The lattice parameter c, formation energy and lattice parameter b of 9 crystals of space group P2 were computed with PBEsol. SIESTA was used for all runs, and the table shows the results.

```
crystal      c (Å)  formation energy (eV/atom)   b (Å)
InAu9Sn2    7.6296                     −0.0764  5.1858
InAg9Sn2    7.6215                     −0.0309  5.1148
InCu9Sn2    6.9176                      0.0897  4.6933
Hf2TiNbO8   5.7805                     −3.2612  5.5607
HfTiVMoO8   5.5750                     −2.7398  5.4698
LaLuTaNbO8  5.3508                     −3.3281  5.5265
LaScTaNbO8  5.2492                     −3.2804  5.6366
ZrTaNbSi6   4.8162                     −0.6446  6.6641
ZrTaMoSi6   4.7848                     −0.5934  6.5921
```

In general, a larger lattice parameter b goes with a smaller lattice parameter c. InAu9Sn2 and InCu9Sn2 go against this. InAu9Sn2 has a larger lattice parameter b (5.1858 Å against 4.6933 Å), yet its lattice parameter c is larger (7.6296 Å against 6.9176 Å). The largest lattice parameter c belongs to InAu9Sn2, at 7.6296 Å. The smallest belongs to ZrTaMoSi6, at 4.7848 Å. Consider the series InCu9Sn2 6.9176 Å, InAg9Sn2 7.6215 Å, InAu9Sn2 7.6296 Å. One element moves down its group, and the lattice parameter c goes up each time.